VASP 6.6.1 was used with PBEsol to calculate outward shift of the neighbours and gap between filled and empty levels. The calculations cover 10 point defects in crystals that contain scandium. The table below gives the results.

```
crystal     crystal structure                                             defect  mean outward shift of neighbours (Å)  gap between filled and empty levels (eV)
Y3Sc2GaN6                P3m1   Sc-on-Y antisite (site 3 of 3), cell of 36 atoms                                -0.068                                     0.274
Y3Sc2InN6                  Pm   Sc-on-Y antisite (site 3 of 3), cell of 24 atoms                                -0.058                                     0.532
ScAl2N3                  P3m1   N-on-Al antisite (site 2 of 2), cell of 24 atoms                                 0.018                                     0.438
Sc3AlN4                 Pm-3m         N vacancy (next to 6 Sc), cell of 31 atoms                                 0.057                                     0.000
Sc3InN4                I4/mmm                       In vacancy, cell of 31 atoms                                 0.065                                     0.000
YScAlInN4                P2/m                Sc-on-Al antisite, cell of 32 atoms                                 0.067                                     1.113
YScO3                    C2/m                 Y-on-Sc antisite, cell of 30 atoms                                 0.085                                     3.866
LuScTa2O8                  P2  Sc-on-Ta antisite (site 2 of 2), cell of 24 atoms                                 0.092                                     0.000
ScAlGaInO6                 R3                In-on-Al antisite, cell of 40 atoms                                 0.167                                     3.031
YSc3InN5                 Imm2         Sc vacancy (site 2 of 3), cell of 29 atoms                                 0.174                                     0.000
```

The gap between filled and empty levels does not follow the outward shift of the neighbours in any clear way here. Consider the 3 crystals that contain oxygen. Their gap between filled and empty levels averages 2.299 eV. The remaining crystals average 0.337 eV.